Comparison of crystals of space group P-1 that contain oxygen by maximum atomic spin moment and band gap

Runs with r2SCAN in VASP 6.6.1 give the maximum atomic spin moment and band gap of 9 crystals of space group P-1 that contain oxygen shown below. These calculations use structures relaxed earlier with PBEsol.

```
crystal,max. spin moment of an atom (μB),band gap (eV)
SrV2P4O14,1.9,0.0
HfTi2VO8,1.0,0.3
LiMn3CrO8,2.9,0.5
NaMn3CrO8,2.9,0.6
ZnCuH4S2O10,0.7,1.3
CuH2SO5,0.7,1.5
Zn2CuAs2O8,0.7,1.5
LiMnO2,3.6,1.6
NaMnO2,3.6,1.9
```

Sorted by band gap, the crystals show no clear pattern in maximum atomic spin moment. Of the crystals listed, 3 contain copper. Their mean band gap is 1.4 eV, that of the others 0.8 eV.